## Calculated lattice parameter a and Debye temperature of crystals of space group R-3m

The values in this table come from PBE calculations in CP2K and cover the lattice parameter a and Debye temperature of 18 crystals of space group R-3m. The mean atomic mass column derives from the formula of each crystal, not from the calculations.

```
crystal,a (Å),elastic Debye temperature (K),mean atomic mass (u)
Pb2TeSe,4.517,188.8,155.24
SiSn,4.304,316.5,73.40
Sn2SeS,4.230,264.2,87.11
SrPbF4,4.218,278.4,61.80
Sn3PbS4,4.179,267.7,86.45
Ge2TeSe,4.141,303.7,87.96
KYS2,4.045,340.7,48.03
SiGe,3.968,449.2,50.36
NiPdSi4,3.964,289.5,46.24
NaYF4,3.959,391.8,31.31
Ge2SeS,3.932,364.3,64.07
NaInF4,3.907,320.8,35.63
GaP,3.894,419.4,50.35
KAsS2,3.856,352.3,44.53
NaScF4,3.782,432.2,23.99
TiTaGe2,3.682,310.3,93.52
Al2AsP,3.638,466.1,39.96
Ta2CS,3.267,390.0,101.49
```

The table shows a tendency for the lattice parameter a to decrease as the Debye temperature increases. SiGe departs from this tendency: its Debye temperature is higher than that of TiTaGe2 (449.2 K against 310.3 K), yet its lattice parameter a is larger (3.968 Å against 3.682 Å). The Debye temperature ranges from 188.8 K for Pb2TeSe to 466.1 K for Al2AsP. For the 3 crystals that contain lead, the mean Debye temperature comes to 245.0 K. The remaining crystals average 360.7 K.